## Crystals of space group I4mm, calculated Sommerfeld coefficient, maximum instantaneous d-shell moment and maximum lasting d-shell moment

w2dynamics calculations with PBEsol+DMFT gave the Sommerfeld coefficient, maximum instantaneous d-shell moment and maximum lasting d-shell moment of the 7 crystals of space group I4mm tabulated below. All calculations use structures relaxed earlier with r2SCAN. DMFT describes the paramagnet at 600 K.

<table>
<tr><th>crystal</th><th>Sommerfeld coefficient γ (mJ/(K²·mol of atoms))</th><th>max. instantaneous moment of a d shell (μB)</th><th>max. lasting moment of a d shell (μB)</th></tr>
<tr><td>Nb2V2Si4As3P</td><td>0.57</td><td>1.80</td><td>0.127</td></tr>
<tr><td>Ta2V2Si4AsP3</td><td>0.72</td><td>1.79</td><td>0.079</td></tr>
<tr><td>SrRhGe3</td><td>0.84</td><td>1.14</td><td>0.035</td></tr>
<tr><td>SrNiGe3</td><td>0.91</td><td>0.97</td><td>0.033</td></tr>
<tr><td>Ti2V2Si4As3P</td><td>1.01</td><td>1.82</td><td>0.134</td></tr>
<tr><td>Ta4Cr3RuN4</td><td>1.09</td><td>1.94</td><td>0.304</td></tr>
<tr><td>Ca3HfMoO7</td><td>1.39</td><td>1.89</td><td>1.000</td></tr>
</table>

A larger maximum instantaneous d-shell moment tends to go with a larger maximum lasting d-shell moment. Ta4Cr3RuN4 is an exception: its maximum instantaneous d-shell moment is larger than that of Ca3HfMoO7 (1.94 μB against 1.89 μB), yet its maximum lasting d-shell moment is smaller (0.304 μB against 1.000 μB). Ca3HfMoO7 has the largest maximum lasting d-shell moment in the table (1.000 μB), SrNiGe3 the smallest maximum lasting d-shell moment (0.033 μB).